Bulk modulus and Young's modulus in crystals of space group Pm, calculated values

We tabulate the bulk modulus and Young's modulus for 8 crystals of space group Pm. Every entry was calculated. The method is MACE-MPA-0, and the program is MACE.

```
crystal         bulk modulus (GPa)  Young's modulus (GPa)
Mg2ZnCdS4                    56.46                   53.6
Al2GaIn3Sb3As3               49.79                   58.0
Ni4SiSn3                     98.24                   90.5
ZnCd2CuGe2O8                 72.80                   94.4
Pd2PtRuGe4                  132.90                  126.9
Ni4Pd4Si5Ge3                138.46                  151.3
Pt3IrSi2Ge2                 182.89                  171.8
Zr4Ti3VSi8                  146.91                  232.1
```

Pt3IrSi2Ge2 has the highest bulk modulus in the table, at 182.89 GPa. Al2GaIn3Sb3As3 has the lowest, at 49.79 GPa. Crystals with a higher Young's modulus mostly have a higher bulk modulus as well. This is a tendency, not a strict rule. Compare Al2GaIn3Sb3As3 with Mg2ZnCdS4. The Young's modulus is higher for Al2GaIn3Sb3As3, at 58.0 GPa against 53.6 GPa. The bulk modulus of Al2GaIn3Sb3As3, 49.79 GPa, is nevertheless lower than that of Mg2ZnCdS4, 56.46 GPa. Split the table by whether the crystals contain silicon. The 4 that do have a mean bulk modulus of 141.62 GPa. The rest have 77.99 GPa.